Table of band gaps for crystals of four elements

The 11 crystals of four elements in the table come with their band gaps. These are rev-vdW-DF2 results from CP2K. Structure relaxation was done separately, with r2SCAN. The mean atomic mass follows directly from each formula.

| crystal | structure | band gap (eV) | mean atomic mass (u) |
|---|---|---|---|
| HfWMoN3 | Imm2 | 0.00 | 83.38 |
| IrRuWMo | Pmmm | 0.00 | 143.27 |
| ZnSiPbSe4 | I-4 | 0.98 | 88.08 |
| ZrHfTa2O8 | Pm | 0.00 | 63.30 |
| LaLuAl2O6 | P-3m1 | 3.31 | 46.38 |
| Mg2SiH2O5 | Imm2 | 4.29 | 15.87 |
| NaLiSn4Cl10 | I422 | 2.75 | 53.70 |
| La3GaIn2Pt3 | Amm2 | 0.00 | 144.59 |
| AlGa2InP4 | Amm2 | 1.08 | 50.64 |
| Ba2ZrTiO6 | P4/mmm | 2.19 | 50.97 |
| Ta3Nb3As4C2 | P-3m1 | 0.00 | 95.44 |

The mean band gap is 2.45 eV for the 4 crystals that contain oxygen. It is 0.69 eV for all other entries. On the whole, the mean atomic mass is lower in crystals whose band gap is larger.

An example against the trend: ZnSiPbSe4 has a band gap of 0.98 eV, ZrHfTa2O8 one of 0.00 eV. The mean atomic mass of ZnSiPbSe4 is 88.08 u, which is higher than 63.30 u for ZrHfTa2O8. Likewise, NaLiSn4Cl10 and AlGa2InP4 do not follow the tendency. The band gap is larger for NaLiSn4Cl10 (2.75 eV) than for AlGa2InP4 (1.08 eV). The mean atomic mass of NaLiSn4Cl10 is nonetheless higher (53.70 u vs. 50.64 u).